This page gives calculated density of states near the Fermi level, distance to the site's neighbours and change in volume per atom for 11 point defects in crystals that contain titanium. The calculations were done in VASP at the PBEsol level.

```
crystal    crystal structure                      defect  DOS within 0.4 eV of the Fermi level (states/eV per atom)  mean distance to neighbours (Å)  change in volume (%)
TiAl                  P4/mmm                      25% Zr                                                       0.85                             2.86                  5.14
Zr3Ti5Si8                 Pm                      20% Ag                                                       0.52                             2.72                  1.78
Ti2N                I4_1/amd                       25% C                                                       0.51                             2.07                  1.41
Hf2Ti2CN3                R3m                      25% Zr                                                       0.33                             2.24                  0.47
Ti4CN3                  R-3m                     16.7% O                                                       0.41                             2.17                  0.44
HfTi3C2N2               Pmmm                     12.5% O                                                       0.28                             2.27                  0.25
Ti2SiGe               P2_1/m  Ta-doped, cell of 32 atoms                                                       0.45                             2.64                  0.19
HfTi7N8                 C2/m                     6.25% O                                                       0.40                             2.21                  0.15
HfTiN2                P4/mmm  Na-doped, cell of 32 atoms                                                       0.38                             2.22                 -0.26
Ti4C3N                 Pm-3m   V-doped, cell of 32 atoms                                                       0.27                             2.11                 -0.74
ZrTiN2                 P-6m2                      25% Ta                                                       0.35                             2.18                 -1.57
```

On the whole, the density of states near the Fermi level and the change in volume per atom go up together: a higher density of states near the Fermi level tends to come with a larger change in volume per atom. Ta-doped Ti2SiGe and Hf2Ti2CN3 with 25% Zr do not follow this. The density of states near the Fermi level of Ta-doped Ti2SiGe is higher (0.45 states/eV per atom versus 0.33 states/eV per atom), but its change in volume per atom of 0.19 % is smaller than the 0.47 % of Hf2Ti2CN3 with 25% Zr.

The 8 crystals that contain nitrogen have a mean density of states near the Fermi level of 0.37 states/eV per atom, the others one of 0.61 states/eV per atom. The density of states near the Fermi level ranges from 0.27 states/eV per atom for V-doped Ti4C3N up to 0.85 states/eV per atom for TiAl with 25% Zr.